Calculations with PBEsol in GPAW 26.7.0 gave the formation energy, volume per atom and density listed here for 8 crystals that contain silver. Unlike the other columns, the mean atomic mass was fixed by the formula alone.

\begin{tabular}{lrrrrr}
\hline
crystal & structure & mean atomic mass (u) & formation energy (eV/atom) & volume per atom (Å³) & density (g/cm³) \\
\hline
Ag3NO4 & P-43n & 50.20 & -0.007 & 12.2 & 6.83 \\
AlCoAg & P3m1 & 64.59 & 0.059 & 13.9 & 7.72 \\
Cu2AgSn & Pmmn & 88.42 & 0.003 & 15.3 & 9.57 \\
CsAg2Br2Cl & Ama2 & 90.65 & -0.941 & 31.8 & 4.74 \\
CuAgPdSn & Pm & 99.14 & -0.201 & 15.9 & 10.36 \\
AlGaAg2Te4 & P3m1 & 102.86 & -0.157 & 30.3 & 5.63 \\
AgAuPd2 & Heusler & 129.42 & -0.029 & 15.8 & 13.58 \\
AgAuSn2 & Pmma & 135.56 & -0.116 & 22.5 & 10.01 \\
\hline
\end{tabular}

A larger volume per atom tended to go with a lower formation energy. A counterexample was AlCoAg compared with Ag3NO4. Its volume per atom of 13.9 Å³ exceeded the 12.2 Å³ of Ag3NO4, but its formation energy of 0.059 eV/atom was higher than the −0.007 eV/atom of Ag3NO4.